For 11 films with (010) faces, the work function and density of states near the Fermi level given here were calculated with RPBE, using VASP. The crystal structures had been relaxed with PBE before these calculations.

```
crystal        crystal structure    film  work function (eV)  DOS within 0.2 eV of the Fermi level (states/eV per atom)
Ti2NbN3(010)                Immm   4.3 Å               2.625                                                       0.59
ZrTiSi2(010)              Pmc2_1  15.5 Å               3.629                                                       0.64
TaNbWC3(010)                Imm2   8.9 Å               3.651                                                       0.62
AuPdSn8(010)                C222  17.7 Å               3.859                                                       0.46
Ni2SiGe(010)              Pmc2_1  17.3 Å               4.171                                                       0.44
W3Si4Ge2(010)               C2/m   6.9 Å               4.223                                                       0.67
TiMo(010)                   Cmmm  21.0 Å               4.457                                                       1.22
NbW2(010)                   Cmmm   9.1 Å               4.465                                                       0.78
CoNiGe2(010)              Pmn2_1  16.0 Å               4.509                                                       0.68
Ta2AsP(010)                 Imm2   8.5 Å               4.590                                                       0.66
TaW(010)                    Cmmm   9.2 Å               4.636                                                       0.82
```

At 4.636 eV, the work function of TaW(010) is the largest listed here. The smallest value, 2.625 eV, is that of Ti2NbN3(010). Where the work function is larger, the density of states near the Fermi level is mostly higher as well. For Ni2SiGe(010) (work function 4.171 eV, density of states near the Fermi level 0.44 states/eV per atom) and ZrTiSi2(010) (work function 3.629 eV, density of states near the Fermi level 0.64 states/eV per atom), the tendency fails: the larger work function belongs to Ni2SiGe(010), yet its density of states near the Fermi level is lower. Likewise, Ta2AsP(010) has a larger work function than TiMo(010) (4.590 eV and 4.457 eV), and yet the density of states near the Fermi level of Ta2AsP(010), 0.66 states/eV per atom, is lower than that of TiMo(010), 1.22 states/eV per atom. A similar work function does not mean a similar density of states near the Fermi level here: TiMo(010) and NbW2(010) have work functions of 4.457 eV and 4.465 eV, but densities of states near the Fermi level of 1.22 states/eV per atom and 0.78 states/eV per atom.